The minimum optical phonon frequency, elastic constant C33 and bulk modulus in this table rest on calculations with Stillinger-Weber in LAMMPS and cover 13 crystals of space group P3m1.

\begin{tabular}{lrrr}
\hline
crystal & min. optical phonon at Γ (cm⁻¹) & C33 (GPa) & bulk modulus (GPa) \\
\hline
Zn7CdTe2S6 & 30.0 & 131.81 & 100.06 \\
Zn5Hg3S8 & 23.9 & 127.79 & 86.69 \\
Zn3Cd2HgS6 & 37.2 & 130.57 & 81.14 \\
Zn5CdTe3Se3 & 30.6 & 103.24 & 67.54 \\
Zn3HgSe4 & 39.0 & 92.73 & 61.60 \\
Cd2Hg6Se3S5 & 20.6 & 101.56 & 61.29 \\
Zn3Cd2HgSe6 & 29.4 & 92.70 & 59.85 \\
Zn5HgTe5S & 26.4 & 93.11 & 58.20 \\
Cd6TeSeS4 & 36.6 & 108.82 & 56.77 \\
Cd6TeSe2S3 & 35.1 & 105.49 & 54.83 \\
Hg6Te2SeS3 & 21.3 & 86.23 & 52.85 \\
Cd4Hg2TeSe5 & 27.2 & 90.64 & 50.03 \\
Cd2HgTe2S & 41.5 & 84.50 & 47.65 \\
\hline
\end{tabular}

No crystal here exceeds Zn7CdTe2S6 in bulk modulus (100.06 GPa), and none falls below Cd2HgTe2S (47.65 GPa). Crystals with a higher elastic constant C33 tend to have a higher bulk modulus as well, though not in every case. Compared with Zn3HgSe4, Cd6TeSeS4 has a higher elastic constant C33 (108.82 GPa against 92.73 GPa) and still a bulk modulus that is lower (56.77 GPa against 61.60 GPa).